## Elastic constant C12, minimum optical phonon frequency and Young's modulus for a set of crystals that contain lithium

For 15 crystals that contain lithium, the elastic constant C12, minimum optical phonon frequency and Young's modulus were calculated with SevenNet-0+D3(BJ), using SevenNet 0.13.0, and the results are collected in the following table.

```json
[
  {"crystal": "LiTaO2", "structure": "P6_3/mmc", "C12 (GPa)": 209.36, "min. optical phonon at Γ (cm⁻¹)": 41.20, "Young's modulus (GPa)": 147.7},
  {"crystal": "LiBiO3", "structure": "R-3", "C12 (GPa)": 73.62, "min. optical phonon at Γ (cm⁻¹)": 86.72, "Young's modulus (GPa)": 65.2},
  {"crystal": "LiSn2BiO6", "structure": "P4/mmm", "C12 (GPa)": 72.03, "min. optical phonon at Γ (cm⁻¹)": -253.00, "Young's modulus (GPa)": 195.3},
  {"crystal": "LiNbO3", "structure": "R3c", "C12 (GPa)": 65.94, "min. optical phonon at Γ (cm⁻¹)": 135.36, "Young's modulus (GPa)": 130.3},
  {"crystal": "LiInO2", "structure": "P4_12_12", "C12 (GPa)": 61.03, "min. optical phonon at Γ (cm⁻¹)": 41.75, "Young's modulus (GPa)": 58.8},
  {"crystal": "LiBS2", "structure": "I-42d", "C12 (GPa)": 60.77, "min. optical phonon at Γ (cm⁻¹)": 117.03, "Young's modulus (GPa)": 57.4},
  {"crystal": "LiInO2", "structure": "P4/nmm", "C12 (GPa)": 58.83, "min. optical phonon at Γ (cm⁻¹)": 53.41, "Young's modulus (GPa)": 96.9},
  {"crystal": "Li6PIO5", "structure": "F-43m", "C12 (GPa)": 40.71, "min. optical phonon at Γ (cm⁻¹)": 129.83, "Young's modulus (GPa)": 80.5},
  {"crystal": "BaLiGaF6", "structure": "P-31c", "C12 (GPa)": 33.21, "min. optical phonon at Γ (cm⁻¹)": 59.42, "Young's modulus (GPa)": 54.3},
  {"crystal": "Li2GePbTe4", "structure": "I-4", "C12 (GPa)": 24.55, "min. optical phonon at Γ (cm⁻¹)": 14.57, "Young's modulus (GPa)": 8.1},
  {"crystal": "SrLi3ScTe4", "structure": "P-43m", "C12 (GPa)": 21.69, "min. optical phonon at Γ (cm⁻¹)": 33.45, "Young's modulus (GPa)": 18.0},
  {"crystal": "SrLi3InTe4", "structure": "P-43m", "C12 (GPa)": 18.09, "min. optical phonon at Γ (cm⁻¹)": 38.26, "Young's modulus (GPa)": 22.8},
  {"crystal": "SrLi3AlTe4", "structure": "P-43m", "C12 (GPa)": 17.59, "min. optical phonon at Γ (cm⁻¹)": 29.27, "Young's modulus (GPa)": 27.2},
  {"crystal": "SrLi3GaTe4", "structure": "P-43m", "C12 (GPa)": 16.10, "min. optical phonon at Γ (cm⁻¹)": 32.04, "Young's modulus (GPa)": 26.6},
  {"crystal": "Li3Cl2F", "structure": "I4/mmm", "C12 (GPa)": 14.87, "min. optical phonon at Γ (cm⁻¹)": -222.31, "Young's modulus (GPa)": 58.6}
]
```

A tendency can be seen in the table: where the elastic constant C12 is higher, the Young's modulus is usually higher too. Exceptions do occur. For Li2GePbTe4, an elastic constant C12 of 24.55 GPa is found together with a Young's modulus of 8.1 GPa, and for Li3Cl2F, an elastic constant C12 of 14.87 GPa together with a Young's modulus of 58.6 GPa. Thus Li2GePbTe4 has the higher elastic constant C12, but its Young's modulus is lower. The series SrLi3AlTe4 27.2 GPa, SrLi3GaTe4 26.6 GPa, SrLi3InTe4 22.8 GPa may be considered. A single element is replaced by the next one down its group each time, and the Young's modulus is found to decrease at every step. At one end of the range lies LiSn2BiO6, whose Young's modulus of 195.3 GPa is the highest in the table. At the other end lies Li2GePbTe4, with 8.1 GPa. For the 7 crystals that contain oxygen, the Young's modulus averages 110.7 GPa. The remaining crystals average 34.1 GPa.

Imaginary phonon frequencies are listed in the table as negative numbers. Where one appears, the structure cannot be regarded as stable in the form considered.